## Calculated effective hole mass and band gap of crystals of space group Cm

The table below lists the effective hole mass and band gap of 18 crystals of space group Cm, as calculated with PBE in CP2K. The crystal structures used in these calculations had previously been relaxed with r2SCAN. Mean atomic masses are fixed by the chemical formula and therefore require no calculation.

\begin{tabular}{lrrr}
\hline
crystal & hole mass (mₑ) & mean atomic mass (u) & band gap (eV) \\
\hline
GaAlSb2 & 0.10 & 85.06 & 0.587 \\
Al3Ga3Sb4As2 & 0.13 & 77.25 & 0.427 \\
Al3Sb2As & 0.19 & 66.56 & 0.760 \\
Al4GaAs5 & 0.21 & 55.23 & 1.525 \\
GaB5Sb2As4 & 0.25 & 55.58 & 0.381 \\
Al2Ga3InP6 & 0.27 & 46.98 & 0.626 \\
GaAlP2 & 0.30 & 39.66 & 0.749 \\
Mg2ZnCd3O6 & 0.49 & 45.60 & 0.609 \\
MgZnCdO3 & 0.56 & 41.68 & 0.818 \\
Mg2Zn3CdO6 & 0.64 & 37.76 & 1.037 \\
Hf2Sn2S5O3 & 0.85 & 66.89 & 0.382 \\
ZrSi2Ge4SnO16 & 1.54 & 33.86 & 2.011 \\
AlGaSb4N6 & 1.78 & 55.65 & 0.991 \\
NaLaZrHfO6 & 1.94 & 52.76 & 3.835 \\
NbVO5 & 2.19 & 31.98 & 1.744 \\
ZrHf2TiO8 & 2.97 & 52.01 & 2.905 \\
Mg2SiGeSn2O10 & 2.98 & 34.17 & 2.195 \\
Sc2HfGeO7 & 3.22 & 41.18 & 4.365 \\
\hline
\end{tabular}

The extremes of the effective hole mass in this set are Sc2HfGeO7, at 3.22 mₑ, and GaAlSb2, at 0.10 mₑ, the former being the largest and the latter the smallest. As a rule, those crystals whose effective hole mass is larger also have a band gap that is larger. Not every pair follows the trend. Hf2Sn2S5O3, whose effective hole mass is larger than that of Al4GaAs5 (0.85 mₑ versus 0.21 mₑ), has a band gap of 0.382 eV, which is smaller than the 1.525 eV found for Al4GaAs5. Those 3 crystals in the table that contain germanium average 2.58 mₑ in effective hole mass, while the others average 0.86 mₑ.